The table lists the volume per atom and Poisson's ratio of 11 crystals of space group P3m1 that contain nitrogen, calculated with MACE-MPA-0+D3(BJ) in MACE 0.3.16.

```
crystal,volume per atom (Å³),Poisson's ratio
Ga2BiN3,13.8,0.37
ScInN2,14.8,0.34
Ga6As5N,21.0,0.33
GaIn5N6,15.1,0.31
AlGaPN,15.3,0.31
InAlN2,12.9,0.30
ScAlInN3,10.7,0.27
AlBN2,8.1,0.26
GaAlN2,11.0,0.25
AlSiCN,10.4,0.24
YScAlN3,11.2,0.24
```

A tendency is seen for the Poisson's ratio to be higher where the volume per atom is larger. Against this tendency, the Poisson's ratio of AlGaPN (0.31) is lower than that of Ga2BiN3 (0.37), even though the volume per atom of AlGaPN (15.3 Å³) is larger than that of Ga2BiN3 (13.8 Å³). Of the crystals listed, 7 contain aluminium. Their mean Poisson's ratio is 0.27, against 0.34 for the remaining entries.